## Calculated elastic constant C33 and bulk modulus for crystals that contain cadmium

I ran PET-MAD-S 1.6 calculations in UPET 0.3.1 for 12 crystals that contain cadmium, and the table gives their elastic constant C33 and bulk modulus.

```json
[
  {"crystal": "Cd4HgTe5 (I-4)", "C33 (GPa)": 43, "bulk modulus (GPa)": 37.4},
  {"crystal": "Li2CdSiSe4 (I-4)", "C33 (GPa)": 50, "bulk modulus (GPa)": 35.1},
  {"crystal": "CsYCdN2 (P-4m2)", "C33 (GPa)": 58, "bulk modulus (GPa)": 40.9},
  {"crystal": "CdHg2Te3 (P3m1)", "C33 (GPa)": 59, "bulk modulus (GPa)": 38.0},
  {"crystal": "Cd2HgTe2Se (P3m1)", "C33 (GPa)": 67, "bulk modulus (GPa)": 40.8},
  {"crystal": "Mg2Zn3CdTe6 (P3m1)", "C33 (GPa)": 75, "bulk modulus (GPa)": 40.3},
  {"crystal": "Cd5Te2SeS2 (R3m)", "C33 (GPa)": 79, "bulk modulus (GPa)": 46.1},
  {"crystal": "CdHgSeS (P3m1)", "C33 (GPa)": 83, "bulk modulus (GPa)": 52.2},
  {"crystal": "ZnCd2S3 (I-4m2)", "C33 (GPa)": 85, "bulk modulus (GPa)": 64.3},
  {"crystal": "YCd2Ge2 (P-3m1)", "C33 (GPa)": 108, "bulk modulus (GPa)": 65.1},
  {"crystal": "ZnCdSeS (P3m1)", "C33 (GPa)": 109, "bulk modulus (GPa)": 59.8},
  {"crystal": "Be4CdS5 (R3m)", "C33 (GPa)": 207, "bulk modulus (GPa)": 83.1}
]
```

At the top of the bulk modulus range is Be4CdS5 with 83.1 GPa, and at the bottom is Li2CdSiSe4 with 35.1 GPa. Crystals with a higher elastic constant C33 mostly have a higher bulk modulus as well. An exception to this is Mg2Zn3CdTe6. Its elastic constant C33 (75 GPa) is higher than that of CsYCdN2 (58 GPa), yet its bulk modulus (40.3 GPa) is lower than the 40.9 GPa of CsYCdN2. Averaged over the 5 crystals that contain sulfur, the bulk modulus is 61.1 GPa. For the rest it is 42.5 GPa.